Listed below are 13 crystals of space group P-62m with their shear modulus, elastic constant C12, lattice parameter a and minimum optical phonon frequency. All values were computed with PBE using the unnamed plane-wave code.

| crystal | shear modulus (GPa) | C12 (GPa) | a (Å) | min. optical phonon at Γ (cm⁻¹) |
|---|---|---|---|---|
| CaLiAs | 36.51 | 19.71 | 7.167 | 116 |
| Ta2WN3 | 136.40 | 255.85 | 5.199 | 144 |
| Ni6Sn2P | 43.49 | 121.37 | 6.518 | 99 |
| PdPtSi | 52.98 | 193.27 | 6.461 | 48 |
| MgAgP | 22.15 | 71.56 | 6.842 | 59 |
| ZrTa2N3 | 163.88 | 189.09 | 5.286 | 162 |
| AlNi6Sn2 | 42.39 | 125.29 | 6.942 | 68 |
| MgCuP | 46.95 | 60.76 | 6.366 | 83 |
| Ni6Sn2C | 34.12 | 147.34 | 6.582 | 32 |
| LiMgP | 43.48 | 26.46 | 6.550 | 87 |
| ZrHf5N6 | 158.13 | 142.47 | 5.482 | 135 |
| Mg3ZnIn2 | 10.99 | 30.72 | 5.724 | 67 |
| TaNb5N6 | 218.87 | 201.50 | 5.126 | 182 |

TaNb5N6 shows the highest shear modulus of the set, 218.87 GPa, and Mg3ZnIn2 the lowest, 10.99 GPa. Crystals with a higher shear modulus tend to have a higher minimum optical phonon frequency as well. An exception is PdPtSi. With a higher shear modulus than CaLiAs (52.98 GPa and 36.51 GPa), it has the lower minimum optical phonon frequency (48 cm⁻¹ and 116 cm⁻¹). Averaged over the 4 crystals that contain nitrogen, the shear modulus is 169.32 GPa. The remaining crystals average 37.01 GPa.